## Calculated mean nearest-neighbour distance, bulk modulus and Young's modulus of crystals of space group Cm

Below are 6 crystals of space group Cm with their mean nearest-neighbour distance, bulk modulus and Young's modulus, each calculated with r2SCAN using the unnamed plane-wave code.

| crystal | mean nearest-neighbour distance (Å) | bulk modulus (GPa) | Young's modulus (GPa) |
|---|---|---|---|
| GeSn2Te3Se | 2.854 | 36 | 40 |
| HgCdTe2 | 2.839 | 40 | 37 |
| Hg4SeS3 | 2.573 | 55 | 38 |
| Al3In3SbAs4P | 2.486 | 65 | 88 |
| Si6GeSn | 2.388 | 84 | 144 |
| Si7Ge3SnC5 | 2.027 | 127 | 196 |

Ranked by mean nearest-neighbour distance, the crystals stand in precisely the opposite sequence to their ranking by bulk modulus. The table places GeSn2Te3Se at the top in mean nearest-neighbour distance with 2.854 Å and Si7Ge3SnC5 at the bottom with 2.027 Å.